We calculated the maximum atomic spin moment and degree of spin polarisation near the Fermi level of 9 crystals that contain manganese with PBE. The calculations were run in SIESTA, and the results are collected in the table below.

| crystal | structure | max. spin moment of an atom (μB) | degree of spin polarisation (%) |
|---|---|---|---|
| MnSnS3 | R3 | 4.061 | 62 |
| LiMnFeNi | Pmmm | 3.416 | 58 |
| MnSnTe3 | R3 | 3.763 | 31 |
| MnNiBi2 | P-3m1 | 3.914 | 30 |
| Mn6Ga2CN | P4/mmm | 1.364 | 29 |
| Mn2Pt3Ir3B2 | P4mm | 4.317 | 28 |
| MnFe4Co3 | Cmmm | 2.713 | 15 |
| Mn3Al3Co2 | P-6m2 | 3.281 | 7 |
| Mn2Ni3O5 | R-3m | 4.331 | 5 |

- Of the crystals listed, MnSnS3 has the highest degree of spin polarisation near the Fermi level, at 62 %, and Mn2Ni3O5 has the lowest degree of spin polarisation near the Fermi level, at 5 %.
- No clear connection between the maximum atomic spin moment and the degree of spin polarisation near the Fermi level can be seen in these data.
- A similar maximum atomic spin moment does not guarantee a similar degree of spin polarisation near the Fermi level. For Mn2Pt3Ir3B2 and Mn2Ni3O5 the maximum atomic spin moment is 4.317 μB and 4.331 μB, while the degree of spin polarisation near the Fermi level is 28 % and 5 %.